## Films with (001) faces: surface energy and mean nearest-neighbour distance

This table records the surface energy and mean nearest-neighbour distance calculated for 10 films with (001) faces. LAMMPS was used with rigid-ion Morse throughout.

```
crystal      crystal structure    film  surface energy (J/m²)  mean nearest-neighbour distance (Å)
ZrSiO4(001)             I4_1/a  10.5 Å                   1.73                                1.718
SiGeO4(001)             P2_1/c   9.4 Å                   2.06                                1.729
MgGeO3(001)               C2/m  17.2 Å                   1.34                                1.769
GeSnO4(001)             P2_1/c  10.3 Å                   1.95                                1.872
ZrTiO4(001)               P2/c  12.7 Å                   1.44                                1.936
MgSnO3(001)               C2/m   6.0 Å                   1.06                                1.976
NiO(001)             rock salt   4.1 Å                   1.10                                2.095
MgO(001)             rock salt   8.5 Å                   1.11                                2.115
MnO(001)             rock salt   6.7 Å                   0.96                                2.218
CaO(001)             rock salt  11.9 Å                   0.81                                2.387
```

No crystal in the table had a surface energy above that of SiGeO4(001), which was 2.06 J/m², or below that of CaO(001), which was 0.81 J/m². Crystals with a higher surface energy mostly had a smaller mean nearest-neighbour distance. MgO(001) and MgSnO3(001) went against this. With a surface energy of 1.11 J/m², MgO(001) exceeded MgSnO3(001), at 1.06 J/m², yet the mean nearest-neighbour distance of MgO(001) was 2.115 Å and thus larger than the 1.976 Å of MgSnO3(001). Splitting the table into the 3 crystals that contain germanium and the rest gave mean surface energies of 1.78 J/m² and 1.17 J/m².